# Results for crystals of space group C2/m: product of resistivity and mean free path, density of states near the Fermi level and density

For 16 crystals of space group C2/m, we calculated product of resistivity and mean free path, density of states near the Fermi level and density with PBEsol as implemented in VASP, and the results are collected below. The mean atomic mass in the table is not a calculated result: it follows directly from the chemical formula.

```
crystal  mean atomic mass (u)  resistivity × mean free path (×10⁻¹⁶ Ω m²)  DOS within 0.2 eV of the Fermi level (states/eV per atom)  density (g/cm³)
TaW4                    183.3                                       9.452                                                       0.38           18.993
NbW4                    165.7                                       8.894                                                       0.40           17.197
TaNbW2                  160.4                                       6.588                                                       0.68           16.143
TiW4                    156.6                                       9.260                                                       0.62           16.667
NbWMo2                  117.2                                       8.017                                                       0.45           12.247
Cu2AgPt                 107.5                                       9.819                                                       0.37           12.911
Cu2AgIr                 106.8                                       9.697                                                       0.66           13.048
Cu2PtRh                 106.3                                       6.315                                                       0.97           13.557
ZnIn                     90.1                                       7.352                                                       0.34            7.447
WP2                      81.9                                      27.246                                                       0.27            9.420
NiRu                     79.9                                       5.621                                                       1.18           11.121
AlCo2Ni                  50.9                                       6.822                                                       1.30            7.701
NbMoSi4                  50.2                                      17.901                                                       0.28            6.011
VMoSi4                   43.2                                      17.006                                                       0.35            5.554
TiMoSi4                  42.7                                      13.948                                                       0.33            5.217
Al5Ni                    32.3                                       8.901                                                       0.38            3.659
```

Looking at the product of resistivity and mean free path, WP2 sits at the top with 27.246 ×10⁻¹⁶ Ω m², while NiRu is at the bottom with 5.621 ×10⁻¹⁶ Ω m². As a rule, crystals with a larger product of resistivity and mean free path here have a lower density of states near the Fermi level, though not every pair follows it. Look at Cu2AgIr and ZnIn to see that the rule is not strict: Cu2AgIr has a larger product of resistivity and mean free path (9.697 ×10⁻¹⁶ Ω m² against 7.352 ×10⁻¹⁶ Ω m²), but a higher density of states near the Fermi level (0.66 states/eV per atom against 0.34 states/eV per atom). Among the crystals that contain silicon, 3 in number, the mean product of resistivity and mean free path is 16.285 ×10⁻¹⁶ Ω m². For the other crystals it is 9.537 ×10⁻¹⁶ Ω m².